**Calculated volume per atom and lattice parameter c of crystals of space group P31m that contain sulfur**

The following table holds calculated volume per atom and lattice parameter c for 17 crystals of space group P31m that contain sulfur. The calculations used PET-OMAD-S and were run in UPET.

```
crystal        volume per atom (Å³)  c (Å)
Al2GaAg3S6                   18.047  6.743
Cd6TeSe2S3                   27.307  6.973
Mg2Zn3CdSe3S3                22.760  6.645
Zn3Cd3TeSe3S2                24.913  6.802
Ca3Zn2CdSe3S3                27.192  6.869
Cd3Hg3TeSe2S3                27.620  6.987
AlGa2Ag3S6                   18.213  6.737
MgZn3Cd2Se3S3                23.096  6.690
Cd6SeS5                      25.289  6.768
Na6S5O                       20.742  5.196
Zn6TeS5                      20.500  6.346
Hg3Pb3TeSe2S3                31.471  8.230
MgZn5Te3S3                   24.143  6.757
Mg2Zn3SnSe3S3                23.566  7.022
Zn6Te2SeS3                   22.531  6.573
Cd6Se5S                      27.557  6.974
Mg3Zn2CdSe3S3                23.393  6.572
```

The largest lattice parameter c in the table belongs to Hg3Pb3TeSe2S3, the smallest lattice parameter c to Na6S5O. Crystals with a larger volume per atom tend to have a larger lattice parameter c as well, though not without exception.

The tendency does not hold for Mg3Zn2CdSe3S3 and Al2GaAg3S6. Although Mg3Zn2CdSe3S3 has a larger volume per atom (23.393 Å³, compared with 18.047 Å³), its lattice parameter c is smaller: 6.572 Å against 6.743 Å. Ca3Zn2CdSe3S3 and Mg2Zn3SnSe3S3 form a second exception: Ca3Zn2CdSe3S3 has the larger volume per atom (27.192 Å³ against 23.566 Å³), yet its lattice parameter c is smaller (6.869 Å against 7.022 Å). The 12 crystals that contain selenium have a mean lattice parameter c of 6.925 Å, the others one of 6.356 Å.